The table lists the density of states near the Fermi level and formation energy of 11 crystals that contain tantalum, calculated with PBEsol in Quantum ESPRESSO. Only the mean atomic mass comes from the formula. It is not an outcome of the calculations.

```
crystal             DOS within 0.2 eV of the Fermi level (states/eV per atom)  mean atomic mass (u)  formation energy (eV/atom)
Ta2W2CN3 (Cm)                                                            0.47                    98                       -0.38
TiTaW2 (P4/mmm)                                                          1.19                   149                       -0.01
TaW2SiGe5 (Cm)                                                           0.32                   104                       -0.16
TaW4N5 (P-6m2)                                                           0.45                    99                       -0.50
TaIr3 (Cu3Au type)                                                       0.36                   189                       -0.69
Li3Ta (Cu3Au type)                                                       1.50                    50                        0.92
Ta3W4 (I4mm)                                                             0.75                   183                        0.29
Ta3Nb (P2/m)                                                             1.32                   159                        0.00
TaAlCoCu (Pmm2)                                                          0.64                    83                       -0.05
TaCoNiRu (Pmmm)                                                          0.90                   100                       -0.26
HfTaCN (R3m)                                                             0.29                    96                       -1.26
```

On the whole, a higher formation energy goes with a higher density of states near the Fermi level. Compare TaW2SiGe5 and Ta2W2CN3: the first has the higher formation energy, -0.16 eV/atom against -0.38 eV/atom, but its density of states near the Fermi level is lower, 0.32 states/eV per atom against 0.47 states/eV per atom. With 1.50 states/eV per atom, Li3Ta has the highest density of states near the Fermi level of all, while the density of states near the Fermi level of HfTaCN, 0.29 states/eV per atom, is the lowest in the table. Averaged over the 3 crystals that contain nitrogen, the density of states near the Fermi level is 0.40 states/eV per atom. Over the remaining crystals it is 0.87 states/eV per atom. Calculations of this kind do not show whether all of these crystals can be made, and some of them exist only on paper.